## Table of volume per atom and maximum atomic spin moment for crystals that contain magnesium

Here we give the volume per atom and maximum atomic spin moment of 7 crystals that contain magnesium. The values come from LDA calculations in the unnamed code. LDA usually gives volumes slightly smaller than measured ones. So its densities are usually slightly too high.

```json
[
  {"crystal": "EuMg2Cu9", "structure": "P6_3/mmc", "volume per atom (Å³)": 13.68, "max. spin moment of an atom (μB)": 6.55},
  {"crystal": "Mg14FeCuO16", "structure": "P4/mmm", "volume per atom (Å³)": 9.03, "max. spin moment of an atom (μB)": 3.48},
  {"crystal": "Sr3MgFe2O6", "structure": "P4/mmm", "volume per atom (Å³)": 12.50, "max. spin moment of an atom (μB)": 2.25},
  {"crystal": "PrMg2Cu9", "structure": "P6_3/mmc", "volume per atom (Å³)": 13.64, "max. spin moment of an atom (μB)": 1.93},
  {"crystal": "MgNiS2", "structure": "Fd-3m", "volume per atom (Å³)": 14.58, "max. spin moment of an atom (μB)": 0.50},
  {"crystal": "Sr3MgIrO6", "structure": "R-3c", "volume per atom (Å³)": 12.85, "max. spin moment of an atom (μB)": 0.34},
  {"crystal": "Sr6MgCdIr2O12", "structure": "R32", "volume per atom (Å³)": 13.18, "max. spin moment of an atom (μB)": 0.34}
]
```

The volume per atom is almost equal for EuMg2Cu9 (13.68 Å³) and PrMg2Cu9 (13.64 Å³). The maximum atomic spin moment is not: 6.55 μB for EuMg2Cu9, 1.93 μB for PrMg2Cu9. The maximum atomic spin moment does not follow the volume per atom in any clear way here. The mean maximum atomic spin moment is 3.99 μB for the 3 crystals that contain copper, and 0.86 μB for the rest.